## Table of density of states near the Fermi level and work function for single layers

For 11 single layers the calculated density of states near the Fermi level and work function are given below. The calculations used r2SCAN and were run in VASP. All structures had first been relaxed using PBEsol.

\begin{tabular}{lrr}
\hline
crystal & DOS within 0.2 eV of the Fermi level (states/eV per atom) & work function (eV) \\
\hline
TaCrS4 & 0.206 & 5.9 \\
TaCrSe4 & 0.207 & 5.2 \\
ReWS4 & 0.469 & 4.4 \\
TaCrTe4 & 0.219 & 4.6 \\
YF & 1.577 & 2.8 \\
Zr2Sn2Se7S & 0.129 & 6.0 \\
VSnSe4 & 0.359 & 5.7 \\
WTe2 & 0.140 & 4.5 \\
SnP5 & 0.368 & 5.0 \\
SnTe5 & 0.360 & 5.1 \\
ReMoSe4 & 0.407 & 4.4 \\
\hline
\end{tabular}

The work function is largest for Zr2Sn2Se7S, with 6.0 eV, and smallest for YF, with 2.8 eV. There is a tendency for the density of states near the Fermi level to go down as the work function goes up, with some exceptions. VSnSe4 and WTe2 go against this tendency. VSnSe4 has the larger work function (5.7 eV against 4.5 eV), yet its density of states near the Fermi level is higher (0.359 states/eV per atom against 0.140 states/eV per atom). Averaged over the 4 crystals that contain tin, the work function is 5.5 eV. For the rest it is 4.5 eV.